Lattice parameters c of crystals of space group P4/nmm that contain tellurium

Calculations with PBE in the unnamed code yielded the lattice parameters c of 7 crystals of space group P4/nmm that contain tellurium, which are listed below. Only the mean atomic mass is taken directly from the formula rather than from the calculations.

```
crystal    c (Å)  mean atomic mass (u)
PrSbTe    9.4556                   130
LaSbTe    9.6786                   129
NdSbTe    9.4047                   131
SmSbTe    9.4350                   133
ZrSnTe    8.7968                   113
LaScTe    8.5837                   104
ZrSiTe   10.0924                    82
```

In the present data, the lattice parameter c gives no reliable indication of the mean atomic mass. The largest lattice parameter c in the table is that of ZrSiTe, at 10.0924 Å, whereas LaScTe, at 8.5837 Å, has the smallest.